**Computed volume per atom and density for crystals of four elements**

Calculated volume per atom and density (method r2SCAN, code VASP) are tabulated for 7 crystals of four elements.

```
crystal             volume per atom (Å³)  density (g/cm³)
Zr2AlRh4As (R-3m)                  15.86             9.11
Zn2CdSnO4 (P3m1)                   14.48             6.11
CdHg3Te3S (Pmm2)                   32.96             7.11
ZnPtTeSe (P4/mmm)                  20.34             9.53
Si4Ge2SnC (Pm)                     19.48             4.14
HfTa2SiC2 (P-3m1)                  13.48            12.16
Ti2TaNbAl12 (Pmmm)                 15.65             4.60
```

The volume per atom does not follow the density in any clear way. Density is set by two quantities: mean atomic mass and volume per atom. Their ratio in u/Å³, multiplied by 1.6605, is the density in g/cm³. CdHg3Te3S marks the upper end of the volume per atom range with 32.96 Å³, and HfTa2SiC2 the lower end with 13.48 Å³.